The table lists the minimum direct gap, mean nearest-neighbour distance and ionisation energy of 11 single layers, calculated with r2SCAN in GPAW 26.7.0.

| crystal | minimum direct gap (eV) | mean nearest-neighbour distance (Å) | ionisation energy (eV) |
|---|---|---|---|
| ZrI2 | 0.6 | 2.9473 | 4.332 |
| SnO2 | 4.1 | 2.0862 | 8.723 |
| NbS2I2 | 1.8 | 2.4942 | 5.778 |
| TiSe2 | 0.3 | 2.5556 | 5.599 |
| CaCl2 | 6.7 | 2.7513 | 8.586 |
| Hf3SeS5 | 2.1 | 2.5600 | 6.582 |
| PbI2 | 3.3 | 3.2554 | 6.688 |
| ZrSe2 | 1.5 | 2.6954 | 6.011 |
| Sc2Sn2S5 | 1.0 | 2.6855 | 5.731 |
| MgSnO2 | 2.8 | 2.0021 | 5.430 |
| MgBr2 | 5.3 | 2.5138 | 7.615 |

Of all entries, the minimum direct gap is largest for CaCl2, at 6.7 eV, and smallest for TiSe2, at 0.3 eV. As a rule, though not without exception, the crystals with a larger minimum direct gap also show a higher ionisation energy. MgSnO2 and ZrSe2 run against this tendency. The minimum direct gap of MgSnO2 is larger (2.8 eV against 1.5 eV), yet its ionisation energy is lower (5.430 eV against 6.011 eV).